### Volume per atom, transverse speed of sound and elastic constant C12 in a set of crystals of space group R3m

Here I have collected volume per atom, transverse speed of sound and elastic constant C12 for 16 crystals of space group R3m. All values were calculated with PET-OMat-S, using UPET 0.3.1.

```
crystal,volume per atom (Å³),transverse speed of sound (km/s),C12 (GPa)
HfTaNb2C4,11.623,4.02,150.27
AlCoCu2,12.251,2.65,100.72
ScGaIn3N5,14.963,3.07,89.19
MgBe3SeS3,17.130,3.78,38.85
Al2B3As5,17.606,3.62,41.00
NbSi3Ge3C,18.669,2.02,66.59
NiAgAsI,22.351,1.39,36.21
Mg2Cd3SeS4,25.649,2.15,40.02
Zn5Te4Se,28.365,1.97,32.07
Cd8TeSe4S3,29.207,1.70,35.47
Al2Ga2InSb5,31.371,2.25,26.01
Cd4Te2SeS,32.015,1.65,29.77
Ga4In3Sb7,32.840,2.00,25.76
ZnCd4Te4Se,33.647,1.63,26.86
Hg2TeSe,33.889,1.38,26.85
GaIn3Sb4,34.969,1.84,26.86
```

Crystals with a higher elastic constant C12 tend to have a smaller volume per atom, though not in every case. GaIn3Sb4 and Ga4In3Sb7 go against this tendency. GaIn3Sb4 has the higher elastic constant C12 (26.86 GPa against 25.76 GPa), yet its volume per atom is larger (34.969 Å³ against 32.840 Å³). The highest elastic constant C12 in the table belongs to HfTaNb2C4 (150.27 GPa), the lowest to Ga4In3Sb7 (25.76 GPa).